Overview of the calculated basal-plane Drude plasma energy and maximum atomic spin moment of crystals of four elements

The table lists the calculated basal-plane Drude plasma energy and maximum atomic spin moment of 13 crystals of four elements. All values were obtained with PBE in VASP.

```
crystal          basal-plane Drude plasma energy (eV)  max. spin moment of an atom (μB)
TiVCN (P3m1)                                      2.6                               0.4
HfCrWC3 (P3m1)                                    3.0                               2.0
TiTaCoRu (P4mm)                                   4.3                               1.3
MnCoNiPt (P4mm)                                   4.7                               2.9
TiCoCuPt (P4mm)                                   3.3                               0.6
HfNbCrN3 (I4mm)                                   7.4                               2.4
ZrCrCN (R3m)                                      4.4                               2.4
CoNiPdPt (P4mm)                                   6.5                               1.9
FeCoSiGe (P4mm)                                   4.1                               0.5
TiCoNiAg (P4mm)                                   2.4                               0.4
TiCrCN (P4/mmm)                                   3.8                               2.2
TiCoNiCu (P4mm)                                   3.1                               0.5
CoCuAgIr (P3m1)                                   6.3                               1.8
```

The maximum atomic spin moments and basal-plane Drude plasma energies in the table are broadly correlated: crystals with a larger maximum atomic spin moment mostly show a higher basal-plane Drude plasma energy. An exception to this trend is HfCrWC3: its maximum atomic spin moment is larger than that of FeCoSiGe (2.0 μB vs 0.5 μB), yet its basal-plane Drude plasma energy is lower (3.0 eV vs 4.1 eV). The tendency is also not followed by ZrCrCN and CoNiPdPt. A larger maximum atomic spin moment is computed for ZrCrCN (2.4 μB) than for CoNiPdPt (1.9 μB), whereas the basal-plane Drude plasma energy of ZrCrCN, 4.4 eV, is lower than that of CoNiPdPt, 6.5 eV. With 7.4 eV, HfNbCrN3 has the highest basal-plane Drude plasma energy of all crystals in the table, whereas the basal-plane Drude plasma energy of TiCoNiAg is lowest, at 2.4 eV. When the crystals are divided according to whether they contain titanium, the mean basal-plane Drude plasma energy is 3.2 eV for the 6 that do and 5.2 eV for those that do not.